Calculations with PET-OMat-S in UPET 0.3.1 were carried out for 9 crystals that contain hafnium. The table gives the resulting mean nearest-neighbour distance, density and formation energy.

```
crystal       structure  mean nearest-neighbour distance (Å)  density (g/cm³)  formation energy (eV/atom)
MgHfCu2Se4        P-3m1                               2.3619            5.581                      -0.583
Zr2HfPb3Se9        P3m1                               2.6565            6.154                      -0.859
HfNiSiGe             Pm                               2.4744            8.927                      -0.349
HfTiN              Cmmm                               2.1431            9.536                      -1.327
ZrHf2Nb2N5         Imm2                               2.2292           10.146                      -1.473
Hf5Se4             I4/m                               2.7648           10.462                      -0.946
Hf2NbN3            Immm                               2.2308           11.876                      -1.557
Hf4NbN5            Immm                               2.2378           12.630                      -1.649
HfPd3        Cu3Au type                               2.8334           12.847                      -0.871
```

There is a general tendency for the formation energy to be lower in crystals whose density is higher. The tendency does not hold for HfPd3 and ZrHf2Nb2N5. Although the density of HfPd3 is higher (12.847 g/cm³, compared with 10.146 g/cm³), its formation energy of -0.871 eV/atom is higher than the -1.473 eV/atom of ZrHf2Nb2N5.